## Point defects in crystals that contain molybdenum and their defect formation energy, maximum atomic spin moment and gap between filled and empty levels

The table below lists defect formation energy, maximum atomic spin moment and gap between filled and empty levels for 6 point defects in crystals that contain molybdenum, all calculated at the PBEsol level with Quantum ESPRESSO.

```json
[
  {"crystal": "Sr2NiMoO6", "crystal structure": "I4/m", "defect": "Mo-on-Ni antisite, cell of 40 atoms", "defect formation energy (eV)": -2.12, "max. spin moment of an atom (μB)": 1.5, "gap between filled and empty levels (eV)": 0.00},
  {"crystal": "CsAlMo2O8", "crystal structure": "P-3m1", "defect": "Al-on-Mo antisite, cell of 36 atoms", "defect formation energy (eV)": 5.26, "max. spin moment of an atom (μB)": 0.8, "gap between filled and empty levels (eV)": 0.63},
  {"crystal": "W3MoO12", "crystal structure": "P4", "defect": "W vacancy (site 2 of 3), cell of 31 atoms", "defect formation energy (eV)": 17.63, "max. spin moment of an atom (μB)": 0.3, "gap between filled and empty levels (eV)": 0.08},
  {"crystal": "WMoO6", "crystal structure": "P4/n", "defect": "W vacancy, cell of 31 atoms", "defect formation energy (eV)": 16.83, "max. spin moment of an atom (μB)": 0.3, "gap between filled and empty levels (eV)": 0.10},
  {"crystal": "Li2HfMoO6", "crystal structure": "R3", "defect": "Li vacancy (3-fold site), cell of 39 atoms", "defect formation energy (eV)": 4.98, "max. spin moment of an atom (μB)": 0.1, "gap between filled and empty levels (eV)": 0.00},
  {"crystal": "Li12WMoN8", "crystal structure": "P-4m2", "defect": "Li vacancy (site 1 of 4), cell of 43 atoms", "defect formation energy (eV)": 3.30, "max. spin moment of an atom (μB)": 0.1, "gap between filled and empty levels (eV)": 0.00}
]
```

In general, the defect formation energy is higher where the gap between filled and empty levels is larger, with some exceptions. For the Al-on-Mo antisite in CsAlMo2O8 and the W vacancy in W3MoO12, things go the other way: the Al-on-Mo antisite in CsAlMo2O8 leads in gap between filled and empty levels with 0.63 eV against 0.08 eV, but its defect formation energy is lower, at 5.26 eV compared with 17.63 eV. Each defect is neutral, and its energy is for atoms exchanged with the pure elements.